# Data for crystals of three elements: maximum atomic spin moment, formation energy and density of states near the Fermi level

The table below lists the maximum atomic spin moment, formation energy and density of states near the Fermi level of 10 crystals of three elements, as I calculated them with PBEsol in VASP. The mean atomic mass in the table is not a calculated result. It follows from the formula.

```
crystal,max. spin moment of an atom (μB),formation energy (eV/atom),mean atomic mass (u),DOS within 0.2 eV of the Fermi level (states/eV per atom)
CoW6Mo (P-6m2),0.578,0.447,157.24,1.25
AlCo2Ag (P4/mmm),1.077,0.040,63.18,1.18
Co2NiRh (Cmmm),1.625,0.059,69.87,1.24
NbMnGe (P-62m),0.861,-0.393,73.49,0.69
Mn2FeSn (Ama2),1.774,0.064,71.11,0.79
MnCuCl4 (Cmmm),3.998,-0.818,43.38,0.52
CoNi3Pt4 (P4mm),1.862,-0.037,126.92,1.36
KCrAs (P4/nmm),1.884,-0.190,55.34,0.83
Mn3Al5Ag2 (P4/mmm),2.174,-0.173,51.55,0.45
CoNiRu (Cm),1.380,0.148,72.90,1.30
```

Crystals with a larger maximum atomic spin moment mostly have a lower mean atomic mass. I note CoNi3Pt4 and AlCo2Ag as one departure from the rule. The maximum atomic spin moment of CoNi3Pt4 (1.862 μB) is larger than that of AlCo2Ag (1.077 μB), and still its mean atomic mass, 126.92 u, is higher than 63.18 u.

Of the crystals listed, MnCuCl4 has the largest maximum atomic spin moment (3.998 μB) and CoW6Mo the smallest maximum atomic spin moment (0.578 μB). A similar maximum atomic spin moment does not mean a similar mean atomic mass here: CoNi3Pt4 (1.862 μB) and KCrAs (1.884 μB) have a mean atomic mass of 126.92 u and 55.34 u. Averaged over the 5 crystals that contain cobalt, the maximum atomic spin moment is 1.304 μB. For the rest it is 2.138 μB.